Computed substitution energy, distance to the site's neighbours and change in volume per atom for a set of point defects in crystals that contain zinc

This data set lists the substitution energy, distance to the site's neighbours and change in volume per atom of 14 point defects in crystals that contain zinc, all calculated with PET-OMAD-S in UPET.

```json
[
  {"crystal": "MgZnO2", "crystal structure": "C2", "defect": "In-doped, cell of 36 atoms", "substitution energy (eV)": 0.986, "mean distance to neighbours (Å)": 2.0892, "change in volume (%)": 2.426},
  {"crystal": "ZnO", "crystal structure": "rock salt", "defect": "Mg-doped, cell of 32 atoms", "substitution energy (eV)": -2.879, "mean distance to neighbours (Å)": 2.1171, "change in volume (%)": -0.227},
  {"crystal": "Li2ZnCdF6", "crystal structure": "R3", "defect": "Na-doped, cell of 40 atoms", "substitution energy (eV)": 0.654, "mean distance to neighbours (Å)": 2.1545, "change in volume (%)": 2.920},
  {"crystal": "Mg2ZnO3", "crystal structure": "P-3m1", "defect": "Sn-doped, +1.2% biaxial strain in the (0001) plane, cell of 24 atoms", "substitution energy (eV)": 5.889, "mean distance to neighbours (Å)": 2.2867, "change in volume (%)": 3.630},
  {"crystal": "CdZnS2", "crystal structure": "P-4m2", "defect": "Al-doped, cell of 32 atoms", "substitution energy (eV)": -0.536, "mean distance to neighbours (Å)": 2.2916, "change in volume (%)": -1.006},
  {"crystal": "Mg2Zn2TeS3", "crystal structure": "Amm2", "defect": "Al-doped, cell of 32 atoms", "substitution energy (eV)": 0.173, "mean distance to neighbours (Å)": 2.3811, "change in volume (%)": 0.650},
  {"crystal": "Zn2HgS3", "crystal structure": "P3m1", "defect": "P-doped, cell of 36 atoms", "substitution energy (eV)": 1.443, "mean distance to neighbours (Å)": 2.3818, "change in volume (%)": 0.014},
  {"crystal": "Zn5CdS6", "crystal structure": "P3m1", "defect": "As-doped, cell of 36 atoms", "substitution energy (eV)": 2.185, "mean distance to neighbours (Å)": 2.4129, "change in volume (%)": 0.791},
  {"crystal": "Cu2ZnSnS4", "crystal structure": "I-4", "defect": "Cd-doped, cell of 32 atoms", "substitution energy (eV)": 0.486, "mean distance to neighbours (Å)": 2.4990, "change in volume (%)": 1.582},
  {"crystal": "Zn3Sn2PbP6", "crystal structure": "P-4m2", "defect": "S-doped, cell of 24 atoms", "substitution energy (eV)": -0.337, "mean distance to neighbours (Å)": 2.5151, "change in volume (%)": 0.735},
  {"crystal": "ZnCu2GeSe4", "crystal structure": "I-4", "defect": "Ag-doped, cell of 32 atoms", "substitution energy (eV)": 0.288, "mean distance to neighbours (Å)": 2.5587, "change in volume (%)": 1.562},
  {"crystal": "LaZnAgAs2", "crystal structure": "P3m1", "defect": "Au-doped, cell of 30 atoms", "substitution energy (eV)": -0.045, "mean distance to neighbours (Å)": 2.6267, "change in volume (%)": 0.059},
  {"crystal": "NbZn3", "crystal structure": "Cu3Au type", "defect": "Al-doped, cell of 32 atoms", "substitution energy (eV)": -0.550, "mean distance to neighbours (Å)": 2.7543, "change in volume (%)": 0.163},
  {"crystal": "ZnCu2SiTe4", "crystal structure": "I-42m", "defect": "Hg-doped, cell of 32 atoms", "substitution energy (eV)": 0.512, "mean distance to neighbours (Å)": 2.8010, "change in volume (%)": 1.283}
]
```

Of all entries, Sn-doped Mg2ZnO3 has the highest substitution energy, at 5.889 eV, while Mg-doped ZnO has the lowest substitution energy, at -2.879 eV. As a rule, though not without exceptions, the crystals whose change in volume per atom is larger are also those whose substitution energy is higher. Set against P-doped Zn2HgS3, Ag-doped ZnCu2GeSe4 breaks the pattern: with 1.562 % its change in volume per atom is larger than the 0.014 % of P-doped Zn2HgS3, but with 0.288 eV its substitution energy is lower than the 1.443 eV of P-doped Zn2HgS3. In addition, the data set shows Na-doped Li2ZnCdF6 with a larger change in volume per atom than As-doped Zn5CdS6 (2.920 % and 0.791 %, respectively), and Na-doped Li2ZnCdF6 still ends up with a lower substitution energy, 0.654 eV as opposed to 2.185 eV. Taken together, the 3 crystals in the table that contain magnesium reach a mean substitution energy of 2.349 eV, while the others average 0.111 eV. Only neutral defects are included, and their energies are stated for atoms exchanged with the pure elements.